## On the substitution energy, maximum gap near the Fermi level and distance to the site's neighbours of gold-doped crystals

What follows is a table of 12 gold-doped crystals together with their substitution energy, maximum gap near the Fermi level and distance to the site's neighbours. The values are not measured but calculated, using r2SCAN as implemented in the unnamed code.

| crystal | crystal structure | defect | substitution energy (eV) | max. gap near the Fermi level (eV) | mean distance to neighbours (Å) |
|---|---|---|---|---|---|
| CdAs2 | I4_122 | Au-doped, cell of 24 atoms | 1.35 | 0.577 | 2.6755 |
| LiTaO3 | R3c | Au-doped, cell of 70 atoms | 12.29 | 2.202 | 1.9982 |
| Bi2SeO2 | I4/mmm | Au-doped, cell of 25 atoms | 2.09 | 0.900 | 2.5482 |
| CdS | R3m | Au-doped, −0.75% biaxial strain in the (111) plane, cell of 32 atoms | 2.78 | 1.128 | 2.4775 |
| Ca2SnO4 | Pbam | Au-doped, cell of 28 atoms | 5.87 | 0.644 | 2.1551 |
| CdSiAs2 | I-42d | Au-doped, cell of 40 atoms | 1.15 | 0.709 | 2.5535 |
| MgCN2 | P6_3/mmc | Au-doped, cell of 72 atoms | 6.38 | 2.055 | 2.3666 |
| TiO2 | I4_1/amd | Au-doped, cell of 30 atoms | 11.87 | 0.936 | 2.0467 |
| Mg2Zn4Te3S3 | Cm | Au-doped, cell of 36 atoms | 1.89 | 1.078 | 2.7114 |
| Cu2ZnSnSe4 | I-42m | Au-doped, cell of 32 atoms | 0.84 | 0.346 | 2.5768 |
| Cd6Se5S | R3 | Au-doped, cell of 24 atoms | 2.49 | 0.615 | 2.5846 |
| CdCuAgSiTe4 | I-4 | Au-doped, cell of 40 atoms | 1.12 | 0.549 | 2.7551 |

A tendency can be seen between the two properties, in that a larger distance to the site's neighbours usually comes with a lower substitution energy. A departure from this tendency is seen for Au-doped Mg2Zn4Te3S3 and Au-doped Cu2ZnSnSe4. Of the two, Au-doped Mg2Zn4Te3S3 has the larger distance to the site's neighbours, 2.7114 Å compared with 2.5768 Å, whereas its substitution energy, 1.89 eV, is higher than the 0.84 eV of Au-doped Cu2ZnSnSe4. The distances to the site's neighbours range from 1.9982 Å for Au-doped LiTaO3 up to 2.7551 Å for Au-doped CdCuAgSiTe4. Only neutral defects are treated, and each energy is for atoms exchanged with the pure elements.